The table below lists the Young's modulus, transverse speed of sound, Poisson's ratio and bulk modulus of 9 crystals that contain tellurium. All values were calculated with Stillinger-Weber in LAMMPS. Calculations of this kind do not tell us whether all of these crystals can actually be made. Some of them exist only on paper.

| crystal | structure | Young's modulus (GPa) | transverse speed of sound (km/s) | Poisson's ratio | bulk modulus (GPa) |
|---|---|---|---|---|---|
| Zn3Hg3Te4Se2 | P3m1 | 43.8 | 1.5 | 0.35 | 48.8 |
| CdHg2Te2Se | P3m1 | 46.4 | 1.5 | 0.33 | 45.1 |
| Zn2CdHgTe4 | Cm | 49.7 | 1.7 | 0.33 | 48.3 |
| Cd6Te5Se | Cm | 55.0 | 1.9 | 0.29 | 44.3 |
| ZnCd3Te3Se | Amm2 | 57.6 | 2.0 | 0.30 | 47.3 |
| ZnCd3Te2Se2 | P3m1 | 62.5 | 2.0 | 0.29 | 49.5 |
| Cd4Te2SeS | Pm | 64.5 | 2.1 | 0.28 | 48.1 |
| Cd6Te2SeS3 | P3m1 | 72.5 | 2.3 | 0.27 | 51.3 |
| Zn2Cd2TeSeS2 | Fmm2 | 84.7 | 2.5 | 0.29 | 65.8 |

Among these crystals, the Poisson's ratio is highest for Zn3Hg3Te4Se2 and lowest for Cd6Te2SeS3, with values of 0.35 and 0.27 respectively. There is a general tendency for the Poisson's ratio to be lower where the Young's modulus is higher. The trend does not hold for Zn2Cd2TeSeS2 and Cd4Te2SeS. Although the Young's modulus of Zn2Cd2TeSeS2 is higher (84.7 GPa compared with 64.5 GPa), its Poisson's ratio of 0.29 is higher than the 0.28 of Cd4Te2SeS.